The table lists Young's modulus, Debye temperature and longitudinal speed of sound for 12 crystals that contain aluminium, all computed with SevenNet-l3i5 in SevenNet 0.13.0.

```
crystal    structure  Young's modulus (GPa)  elastic Debye temperature (K)  longitudinal speed of sound (km/s)
ScAlO3            R3                 225.78                          735.0                               8.637
ZnAl2O4       spinel                 246.15                          720.0                               8.464
Al3InO6          R-3                 249.61                          699.6                               8.049
AlGa2InO6      P-3m1                 178.86                          514.7                               6.937
Zr5Al2C3        R-3m                 184.86                          475.5                               6.462
La2AlFeO6      Fm-3m                 209.46                          536.9                               5.836
TaAlPb2O6       Amm2                 240.75                          451.0                               5.607
La3AlO6          R32                 113.24                          363.7                               5.429
LuScAl2O6       P3m1                 120.74                          441.7                               5.354
Al3NiPtIr       P4mm                  76.96                          224.6                               4.579
AlCu2Pt         Cmmm                 122.56                          288.4                               4.459
AlW4S8         F-43m                  87.03                          270.1                               4.293
```

Crystals with a higher Young's modulus mostly have a higher Debye temperature too. Al3InO6 and ScAlO3 go against this: Al3InO6 has the higher Young's modulus (249.61 GPa vs 225.78 GPa), yet its Debye temperature is lower (699.6 K vs 735.0 K).

Al3InO6 tops the table in Young's modulus with 249.61 GPa, while Al3NiPtIr sits at the bottom with 76.96 GPa. For the 8 entries that contain oxygen, the Young's modulus averages 198.07 GPa. The remaining ones average 117.85 GPa.